The table holds calculated density and volume per atom. It covers 11 crystals that contain hydrogen. The method is MACE-MPA-0, and the program is MACE 0.3.16. The mean atomic mass follows directly from the formula of each crystal.

```
crystal	structure	density (g/cm³)	volume per atom (Å³)	mean atomic mass (u)
MgNiH3	cubic perovskite	3.85	7.4	17
GaHO2	P2_13	5.51	7.7	26
AlHO2	R3m	3.10	8.0	15
PdH	rock salt	9.95	9.0	54
AlFe3H	Pm-3m	6.62	9.8	39
NbBiH2O6	R-3	6.61	10.1	40
CrHO2	I4/m	3.41	10.4	21
RbPH2O4	Fdd2	2.73	13.9	23
KH2N	I-4	1.18	19.4	14
BaAlSiH	P3m1	3.85	20.9	48
BaHCl	P4/nmm	4.07	23.7	58
```

Crystals with a higher density mostly have a higher mean atomic mass as well. AlFe3H and BaHCl run against this tendency. The density of AlFe3H is higher, at 6.62 g/cm³ against 4.07 g/cm³. Yet its mean atomic mass is lower, at 39 u against 58 u. Density equals mean atomic mass over volume per atom. The atoms of BaHCl are heavier than those of AlFe3H. They also take up more room, at 23.7 Å³ against 9.8 Å³. The volume wins, so BaHCl is the less dense crystal.